8 crystals of space group Ccce listed. Their lattice parameter a, formation energy and lattice parameter b were calculated with LDA, run in VASP 6.6.1. Mean atomic mass is not a calculated result. It follows from the formula.

\begin{tabular}{lrrrr}
\hline
crystal & a (Å) & formation energy (eV/atom) & b (Å) & mean atomic mass (u) \\
\hline
Al4Pt & 5.538 & -0.395 & 11.45 & 61 \\
PdSn4 & 6.381 & -0.284 & 11.43 & 116 \\
InSn4 & 6.443 & 0.060 & 12.26 & 118 \\
Cd4Pt & 6.020 & -0.006 & 12.27 & 129 \\
PtSn4 & 6.382 & -0.325 & 11.35 & 134 \\
AuSn4 & 6.498 & -0.120 & 11.67 & 134 \\
PtSb4 & 6.312 & -0.089 & 12.06 & 136 \\
PtPb4 & 6.631 & -0.136 & 11.95 & 205 \\
\hline
\end{tabular}

Most crystals here follow one pattern. The larger the lattice parameter b, the higher the formation energy. A few break it. Al4Pt and PdSn4 go against this. Lattice parameter b: 11.45 Å for Al4Pt, 11.43 Å for PdSn4. Formation energy: -0.395 eV/atom for Al4Pt, -0.284 eV/atom for PdSn4. So Al4Pt has the larger lattice parameter b but the lower formation energy. Cd4Pt has the largest lattice parameter b in the table, 12.27 Å. PtSn4 has the smallest, 11.35 Å.